Computed density and Poisson's ratio across crystals of space group R3m

Below are 13 crystals of space group R3m with their density and Poisson's ratio, each calculated in SevenNet using SevenNet-l3i5.

```
crystal     density (g/cm³)  Poisson's ratio
MgGaInS4                3.6             0.38
GaInFeO4                5.8             0.37
Tl3BiSe3                7.6             0.36
Cd5Te2SeS2              5.2             0.35
CoCu2Pt                12.4             0.34
ZnHgTeSe                6.5             0.34
Nb2Co7WMo3             10.5             0.33
HfPbO2F2                8.9             0.33
Zn7SeS6                 4.2             0.32
ZrVWC2                  9.3             0.31
Al4GaSb3P2              3.9             0.30
TiNbPb2O6               8.1             0.30
Ga5AsP4                 4.3             0.27
```

In this set, densities do not follow Poisson's ratios in any clear way. Of all entries, Ga5AsP4 shows the lowest Poisson's ratio, 0.27, and MgGaInS4 the highest Poisson's ratio, 0.38.